MACE was used to calculate maximum zone-centre phonon frequency without LO shift, estimated Vickers hardness and transverse speed of sound at the MACE-MPA-0+D3(BJ) level for 18 crystals that contain arsenic, and the table reports the values obtained.

| crystal | structure | max. phonon at Γ, no LO shift (cm⁻¹) | estimated Vickers hardness (GPa) | transverse speed of sound (km/s) |
|---|---|---|---|---|
| Al4Ga2As3P3 | Pm | 424.1 | 5.86 | 3.262 |
| Ga4SbAsP2 | P-42m | 342.0 | 5.79 | 2.797 |
| Al5GaAs4P2 | Cm | 410.8 | 5.77 | 3.263 |
| Al8As5P3 | P2 | 409.7 | 5.74 | 3.410 |
| AlGa4As5 | I-4m2 | 351.4 | 5.50 | 2.713 |
| GaAs | wurtzite | 256.0 | 5.24 | 2.574 |
| Al4SbAs2P | P3m1 | 439.2 | 5.03 | 3.024 |
| Ga5InAs5P | Cm | 342.5 | 4.94 | 2.523 |
| Al3Ga3SbAs5 | Cm | 363.9 | 4.90 | 2.657 |
| Al3SbAs2 | Pm | 352.5 | 4.60 | 2.762 |
| Al3In2As4P | Imm2 | 400.6 | 4.50 | 2.610 |
| Ga6As5N | P3m1 | 541.4 | 4.26 | 2.302 |
| AlGaInAs3 | P3m1 | 349.5 | 4.14 | 2.365 |
| In3AsPN | Cm | 479.1 | 3.97 | 2.143 |
| GaIn3As2P2 | P-4m2 | 328.6 | 3.94 | 2.273 |
| In3AsP2 | P6_3mc | 334.1 | 3.79 | 2.247 |
| Ga2In2Sb3As | R3m | 213.9 | 3.23 | 1.962 |
| GaIn4As5 | R3m | 246.0 | 3.19 | 1.972 |

On the whole, estimated Vickers hardness follows transverse speed of sound. Entries with a higher transverse speed of sound mostly show a higher estimated Vickers hardness. The tendency does not hold for Al3SbAs2 compared with GaAs. Although the transverse speed of sound of Al3SbAs2 is higher (2.762 km/s against 2.574 km/s), its estimated Vickers hardness, 4.60 GPa, is lower than the 5.24 GPa of GaAs. The largest value of estimated Vickers hardness is found for Al4Ga2As3P3, the smallest for GaIn4As5. The two values are 5.86 GPa and 3.19 GPa. A close match in transverse speed of sound between Ga4SbAsP2 and Al3SbAs2 (2.797 km/s, 2.762 km/s) is accompanied by a clear difference in estimated Vickers hardness (5.79 GPa, 4.60 GPa). Of the crystals in the table, 8 contain indium. Their mean estimated Vickers hardness is 3.96 GPa, compared with 5.27 GPa for the others.